For this part of the report, 16 crystals of space group Cm were calculated with PBEsol in GPAW 26.7.0, and their formation energies are given in the table. The column with the mean atomic mass was added from the formulas and was not an output of the calculations.

```
crystal      formation energy (eV/atom)  mean atomic mass (u)
HfSi5Ge5C                         0.097                    58
In2Ag2Bi                          0.072                   131
Cu3Ag2Pt                          0.042                   100
In4NiAg6Au                       -0.059                   114
Sb2As2Te5Se                      -0.072                   111
SbAs3Te3Se3                      -0.081                    97
Pt2SnPb7                         -0.156                   196
Ga4InSb2As3                      -0.203                    86
Ge6TeSeS4                        -0.236                    64
AlGaTe3                          -0.254                    96
Al5SbAs3P                        -0.378                    51
Ta3NbS10                         -0.664                    68
Al2InN3                          -0.885                    35
TiSeS                            -1.230                    53
TaVSb2O10                        -1.882                    45
LaY3Si6N8O6                      -2.154                    33
```

HfSi5Ge5C came out with the highest formation energy, 0.097 eV/atom, and LaY3Si6N8O6 with the lowest formation energy, -2.154 eV/atom. Crystals with a higher mean atomic mass tended to have a higher formation energy as well. This did not hold for Pt2SnPb7 and HfSi5Ge5C. The mean atomic mass of Pt2SnPb7 was higher, 196 u against 58 u, yet its formation energy was lower, -0.156 eV/atom against 0.097 eV/atom. The mean formation energy was 0.018 eV/atom for the 3 crystals that contain silver and -0.623 eV/atom for the remaining ones.